What follows is a table of 9 crystals of space group P3m1 that contain sulfur together with their density, band gap and lattice parameter a. The values are not measured but calculated, using LDA as implemented in GPAW 26.7.0.

```json
[
  {"crystal": "MgZn3S4", "density (g/cm³)": 3.754, "band gap (eV)": 2.263, "a (Å)": 3.782},
  {"crystal": "MgZnSeS", "density (g/cm³)": 3.853, "band gap (eV)": 1.645, "a (Å)": 3.917},
  {"crystal": "Ge2Se3S", "density (g/cm³)": 5.527, "band gap (eV)": 0.000, "a (Å)": 3.509},
  {"crystal": "Cd3TeS2", "density (g/cm³)": 5.531, "band gap (eV)": 0.000, "a (Å)": 4.207},
  {"crystal": "TaSn2Se3S3", "density (g/cm³)": 6.388, "band gap (eV)": 0.000, "a (Å)": 3.587},
  {"crystal": "LuCuS2", "density (g/cm³)": 6.929, "band gap (eV)": 1.097, "a (Å)": 3.759},
  {"crystal": "WMoTeS3", "density (g/cm³)": 7.534, "band gap (eV)": 0.452, "a (Å)": 3.200},
  {"crystal": "W3MoSe7S", "density (g/cm³)": 8.908, "band gap (eV)": 0.715, "a (Å)": 3.231},
  {"crystal": "W2TeSe2S", "density (g/cm³)": 9.592, "band gap (eV)": 0.745, "a (Å)": 3.266}
]
```

No clear connection between the density and the band gap can be made out in this table. Measured band gaps are usually larger than those calculated with LDA. Whether all of these crystals can be made is not something these calculations can tell, and several of them are known only on paper.